For 7 crystals of space group Amm2, net spin moments per atom were calculated with AM05, using SIESTA 5.4.2. The crystal structures were relaxed beforehand with PBEsol. Mean atomic masses come from the formulas, not from the calculations.

| crystal | net moment per atom (μB) | mean atomic mass (u) |
|---|---|---|
| AlFe3Ni3Sb | 0.8 | 61.54 |
| SrCaRu2O6 | 0.0 | 42.58 |
| Co4Si3Ge | 0.2 | 49.08 |
| Co2Ni2Si3Ge | 0.0 | 49.02 |
| Mn4Cu4As3P | 0.9 | 60.81 |
| Fe3CoNiPd | 1.7 | 65.26 |
| Co3NiSi3Ge | 0.1 | 49.05 |

A larger net spin moment per atom is mostly found in crystals whose mean atomic mass is higher. An exception: AlFe3Ni3Sb has a higher mean atomic mass than Mn4Cu4As3P (61.54 u against 60.81 u), while its net spin moment per atom is smaller (0.8 μB against 0.9 μB). Mean net spin moment per atom: 0.1 μB for the 3 crystals that contain germanium, 0.8 μB for the rest.